**Computed volume per atom and elastic constant C44 for crystals of three elements**

The values in the table below are the volume per atom and elastic constant C44 of 7 crystals of three elements, calculated with SevenNet-l3i5 using SevenNet.

```
crystal   structure  volume per atom (Å³)  C44 (GPa)
LiAg2Bi     Heusler                20.847          4
Na3AsSe3        R3c                26.476          7
Ba3PbO        Pm-3m                34.293         17
BeGeAs2         R3m                20.399         26
BaSc4Si3     P4/mmm                24.217         28
NiPdGe     P6_3/mmc                13.628         30
WMo2C3        P-6m2                10.527        153
```

The elastic constant C44 ranges from 4 GPa for LiAg2Bi up to 153 GPa for WMo2C3. The volume per atom tends to move opposite to the elastic constant C44, in the sense that crystals whose elastic constant C44 is higher mostly have a smaller volume per atom. An example that does not follow the pattern is Ba3PbO, whose elastic constant C44 of 17 GPa exceeds the 4 GPa of LiAg2Bi, while the volume per atom of Ba3PbO (34.293 Å³) is larger than that of LiAg2Bi (20.847 Å³).